Minimum direct gap and lattice parameter a: results for crystals with the cubic perovskite structure

For 12 crystals with the cubic perovskite structure, we calculated minimum direct gap and lattice parameter a with PBE+D3(BJ) in VASP. The results are in the table. Mean atomic masses come from the formulas, not from the calculations.

```
crystal,mean atomic mass (u),minimum direct gap (eV),a (Å)
KMgF3,24,7.50,4.01
CsMgF3,43,6.87,4.21
NaMgF3,21,6.51,3.91
LiMgF3,18,6.45,3.87
RbZnF3,42,4.99,4.16
KMgH3,13,4.77,3.95
CsCaBr3,83,4.77,5.68
RbCdF3,51,4.51,4.47
MgAgF3,38,2.69,3.94
AlBiO3,57,1.99,3.77
CsCdBr3,97,1.13,5.54
CsSnBr3,98,0.47,5.80
```

The lattice parameter a is largest for CsSnBr3, with 5.80 Å, and smallest for AlBiO3, with 3.77 Å. In most cases, the crystal with the higher mean atomic mass also has the larger lattice parameter a. AlBiO3 and KMgF3 break the trend. With 57 u, the mean atomic mass of AlBiO3 is higher than the 24 u of KMgF3. The lattice parameter a of AlBiO3 is smaller, though: 3.77 Å against 4.01 Å.